Computed mean nearest-neighbour distance and formation energy across crystals of space group Im-3m

For 14 crystals of space group Im-3m, we calculated the mean nearest-neighbour distance and formation energy using LDA as implemented in Quantum ESPRESSO, and the results are collected here.

```
crystal      mean nearest-neighbour distance (Å)  formation energy (eV/atom)
Fe7Pd                                     2.4474                        0.11
V7Cu                                      2.5171                        0.04
Fe7Pt                                     2.4581                        0.03
Fe7Co                                     2.3904                        0.01
V7Ru                                      2.5332                       -0.17
V7Rh                                      2.5340                       -0.19
V7Pt                                      2.5457                       -0.23
Sc4Cu3Ag                                  2.7852                       -0.27
Sc4Ag3Rh                                  2.8476                       -0.47
Al7Pd3                                    2.5304                       -0.60
Sc4AgRh3                                  2.7687                       -0.82
CsK3Cl4                                   3.2438                       -2.09
Na4TaNb3O12                               2.1203                       -2.84
Na4Ta3NbO12                               2.1210                       -2.91
```

No clear trend links the mean nearest-neighbour distance to the formation energy within this table. The mean nearest-neighbour distance is largest for CsK3Cl4 (3.2438 Å) and smallest for Na4TaNb3O12 (2.1203 Å).